The table below summarises the density of states near the Fermi level and work function of 6 films with (110) faces. All values were obtained from vdW-DF calculations performed in SIESTA. Prior to these calculations, all structures were relaxed using PBE.

| crystal | crystal structure | film | DOS within 0.2 eV of the Fermi level (states/eV per atom) | work function (eV) |
|---|---|---|---|---|
| MnCo3(110) | Pmmm | 8.1 Å | 1.382 | 4.47 |
| Al2CoRu(110) | Heusler | 6.2 Å | 0.993 | 4.58 |
| AlFe2W(110) | Heusler | 6.2 Å | 0.896 | 4.51 |
| TiCo(110) | CsCl type | 6.3 Å | 0.752 | 3.75 |
| MnNi(110) | P4/mmm | 10.4 Å | 0.560 | 4.40 |
| TiC(110) | rock salt | 10.7 Å | 0.350 | 3.85 |

In broad terms, the work function tends to be larger where the density of states near the Fermi level is higher. One exception is MnCo3(110) relative to Al2CoRu(110). The density of states near the Fermi level is 1.382 states/eV per atom for MnCo3(110) and 0.993 states/eV per atom for Al2CoRu(110), but the work function of MnCo3(110), 4.47 eV, is smaller than the 4.58 eV of Al2CoRu(110). Al2CoRu(110) shows the largest work function of the set (4.58 eV). At the other end lies TiCo(110), with 3.75 eV.